Data set on crystals that contain selenium, with volume per atom, maximum zone-centre phonon frequency without LO shift and elastic constant C44

The table lists volume per atom, maximum zone-centre phonon frequency without LO shift and elastic constant C44 for 10 crystals that contain selenium, all calculated with SevenNet-l3i5+D3(BJ) in SevenNet.

<table>
<tr><th>crystal</th><th>structure</th><th>volume per atom (Å³)</th><th>max. phonon at Γ, no LO shift (cm⁻¹)</th><th>C44 (GPa)</th></tr>
<tr><td>Ga4TeSe3</td><td>P3m1</td><td>26.2</td><td>274</td><td>6</td></tr>
<tr><td>Sn4SeS7</td><td>P3m1</td><td>23.4</td><td>334</td><td>8</td></tr>
<tr><td>HfSn3Se6S2</td><td>P3m1</td><td>24.9</td><td>303</td><td>10</td></tr>
<tr><td>Sn3SeS5</td><td>P3m1</td><td>23.2</td><td>331</td><td>10</td></tr>
<tr><td>Cd3Hg4Se3S4</td><td>R3m</td><td>27.2</td><td>270</td><td>10</td></tr>
<tr><td>Li2CdGeSe4</td><td>I-42m</td><td>23.9</td><td>371</td><td>16</td></tr>
<tr><td>Bi8Se9</td><td>R-3m</td><td>28.9</td><td>172</td><td>21</td></tr>
<tr><td>MnBi2Te2Se2</td><td>R-3m</td><td>28.0</td><td>164</td><td>25</td></tr>
<tr><td>InCu2BSe4</td><td>I-4</td><td>20.5</td><td>555</td><td>26</td></tr>
<tr><td>Zn5TeSe2S2</td><td>I-4m2</td><td>22.4</td><td>296</td><td>32</td></tr>
</table>

At the top of the range in maximum zone-centre phonon frequency without LO shift stood InCu2BSe4 with 555 cm⁻¹, and at the bottom MnBi2Te2Se2 with 164 cm⁻¹. On the whole, a larger volume per atom went with a lower maximum zone-centre phonon frequency without LO shift in this table. The comparison of Li2CdGeSe4 with Zn5TeSe2S2 ran the other way. With 23.9 Å³ against 22.4 Å³, Li2CdGeSe4 had the larger volume per atom, yet its maximum zone-centre phonon frequency without LO shift of 371 cm⁻¹ was higher than the 296 cm⁻¹ of Zn5TeSe2S2.